Table of maximum zone-centre phonon frequency without LO shift, minimum optical phonon frequency and volume per atom for crystals that contain oxygen

This table gathers calculated maximum zone-centre phonon frequency without LO shift, minimum optical phonon frequency and volume per atom for 8 crystals that contain oxygen. The calculations were done in LAMMPS 22 Jul 2025 with rigid-ion Morse.

```
crystal    structure  max. phonon at Γ, no LO shift (cm⁻¹)  min. optical phonon at Γ (cm⁻¹)  volume per atom (Å³)
CaTiO3        I4/mcm                                 898.9                            -94.7                  11.3
BaSc2ZrO6     P4/mmm                                 976.5                           -216.8                  13.2
Ca2ZrTiO6     P4/mcc                                1019.5                           -143.5                  12.3
ZnO         P4_2/mmc                                 793.1                            103.4                  11.6
TiO2          P3_121                                 951.7                             23.9                  19.2
CaMgO2          R-3m                                 622.1                            194.0                  11.5
MgCo4O5          R3m                                 665.5                             54.6                  12.0
Mg2Co3O5        Imm2                                 635.4                             75.1                  12.1
```

Ca2ZrTiO6 has the highest maximum zone-centre phonon frequency without LO shift here, 1019.5 cm⁻¹, while CaMgO2 has the lowest maximum zone-centre phonon frequency without LO shift, 622.1 cm⁻¹. On the whole, the maximum zone-centre phonon frequency without LO shift goes down as the minimum optical phonon frequency goes up: where the minimum optical phonon frequency is higher, the maximum zone-centre phonon frequency without LO shift tends to be lower.

The tendency does not hold everywhere. Compare Ca2ZrTiO6 and BaSc2ZrO6: the minimum optical phonon frequency is -143.5 cm⁻¹ for Ca2ZrTiO6 and -216.8 cm⁻¹ for BaSc2ZrO6, while the maximum zone-centre phonon frequency without LO shift is 1019.5 cm⁻¹ for Ca2ZrTiO6 and 976.5 cm⁻¹ for BaSc2ZrO6, so the maximum zone-centre phonon frequency without LO shift of Ca2ZrTiO6 is higher. The 3 crystals that contain magnesium have a mean maximum zone-centre phonon frequency without LO shift of 641.0 cm⁻¹, the others one of 927.9 cm⁻¹.

Negative values in the phonon table should be read as imaginary frequencies, and any imaginary frequency tells us the structure is not stable in the form given here.